A comparison of effective hole mass, minimum direct gap and effective electron mass across crystals that contain barium

The following table lists 7 crystals that contain barium together with their effective hole mass, minimum direct gap and effective electron mass, values that were obtained from LDA calculations carried out in SIESTA 5.4.2. The geometries were not relaxed anew here, but taken from an earlier relaxation with r2SCAN.

| crystal | hole mass (mₑ) | minimum direct gap (eV) | electron mass (mₑ) |
|---|---|---|---|
| Ba2Bi2O5 (P2_1/c) | 1.4 | 2.0 | 0.6 |
| Ba2NF (P-3m1) | 2.0 | 1.6 | 0.6 |
| Ba3MgNb2O9 (P-3m1) | 1.2 | 2.9 | 0.7 |
| Ba2Sr2P2O (I4/mmm) | 0.3 | 0.6 | 0.2 |
| Ba2YInSe5 (Cmc2_1) | 0.5 | 1.1 | 0.2 |
| BaZrAl2O6 (R32) | 1.0 | 3.0 | 1.7 |
| Ba2TaAlO6 (Fm-3m) | 1.1 | 3.5 | 0.8 |

There is a general tendency for the effective electron mass to increase along with the minimum direct gap: a larger minimum direct gap usually goes together with a larger effective electron mass. An exception can be seen in Ba2TaAlO6 compared with BaZrAl2O6, since Ba2TaAlO6 has a larger minimum direct gap (3.5 eV as opposed to 3.0 eV) but a smaller effective electron mass (0.8 mₑ as opposed to 1.7 mₑ). The largest minimum direct gap in the table is found for Ba2TaAlO6, namely 3.5 eV, and the smallest for Ba2Sr2P2O, namely 0.6 eV.